The table lists the mean nearest-neighbour distance and energy above the bulk of 7 single layers, calculated with PET-MAD-S 1.6+D3(BJ) in UPET.

```
crystal,mean nearest-neighbour distance (Å),energy above the bulk (J/m²)
LaScTe3,2.8829,0.26
Sn3Se2S4,2.5939,0.29
Ga3InSe4,2.4778,0.30
ZrSnSe3S,2.6449,0.31
HfPtSe4,2.5731,0.37
HfPtSe2S2,2.4744,0.39
W2Mo2Se3S5,2.4299,0.48
```

A larger mean nearest-neighbour distance is mostly accompanied by a lower energy above the bulk. ZrSnSe3S deviates from this trend: its mean nearest-neighbour distance (2.6449 Å) exceeds that of Sn3Se2S4 (2.5939 Å), yet its energy above the bulk (0.31 J/m²) is higher than that of Sn3Se2S4 (0.29 J/m²). Ga3InSe4 and HfPtSe2S2 have nearly equal mean nearest-neighbour distance (2.4778 Å and 2.4744 Å) but clearly different energy above the bulk (0.30 J/m² and 0.39 J/m²). The energy above the bulk ranges from 0.26 J/m² for LaScTe3 to 0.48 J/m² for W2Mo2Se3S5.